Table of volume per atom, density and formation energy for crystals of space group Cm

For 9 crystals of space group Cm, this entry gives volume per atom, density and formation energy as obtained from PBE+D3(BJ) calculations in VASP. The column of mean atomic masses is taken from the formulas and not from the calculations.

```
crystal       volume per atom (Å³)  mean atomic mass (u)  density (g/cm³)  formation energy (eV/atom)
InBiSb2Te6                  31.691                133.29            6.984                       -0.18
Bi2As4Te8Se                 28.661                121.16            7.020                       -0.09
Ga3Sb3Te5Se4                26.597                101.89            6.361                       -0.22
W5Se4S6                     18.382                 95.16            8.597                       -0.79
Sn4Te3S5                    25.921                 84.83            5.434                       -0.33
TaW3S8                      17.550                 82.41            7.798                       -1.00
Sb4SeS5                     24.063                 72.63            5.012                       -0.33
NbSeS                       20.011                 67.98            5.641                       -1.00
Ti2W2SeS7                   18.136                 63.90            5.851                       -1.01
```

The volume per atom and the formation energy mostly rise together in this table. Against the trend, InBiSb2Te6 combines a larger volume per atom than Bi2As4Te8Se (31.691 Å³ versus 28.661 Å³) with a lower formation energy (-0.18 eV/atom versus -0.09 eV/atom). The 4 crystals that contain tellurium have a mean formation energy of -0.21 eV/atom. The others average -0.83 eV/atom. Of the crystals listed, Bi2As4Te8Se has the highest formation energy, -0.09 eV/atom, and Ti2W2SeS7 the lowest, -1.01 eV/atom.